The table lists 11 crystals that contain magnesium with their volume per atom and density. We calculate all values with CHGNet 0.3.0 in the chgnet package.

```
crystal           volume per atom (Å³)  density (g/cm³)
Mg2Au3 (P-3m1)                   20.51             10.4
MgZnCu6 (P4/mmm)                 12.83              7.6
La2MgO4 (I4/mmm)                 14.94              5.8
Mg5Zn2O7 (R-3m)                   9.79              4.4
MgZnO2 (P-4m2)                   12.37              4.1
MgSiAs2 (I-42d)                  23.78              3.5
Mg2SeS (P4/mmm)                  19.26              3.4
MgV2ZnO6 (Amm2)                  14.59              3.3
MgGeP2 (I-42d)                   22.56              2.9
MgVO3 (Cmcm)                     14.55              2.8
MgAl (Pmma)                      19.36              2.2
```

Compare the volume per atom with the density. No clear trend links them in this set. Mean atomic mass divided by volume per atom gives the density. We take the mass in u and the volume in Å³. Multiplying by 1.6605 then yields g/cm³. The 4 crystals that contain zinc have a mean volume per atom of 12.39 Å³. The others have a mean of 19.28 Å³.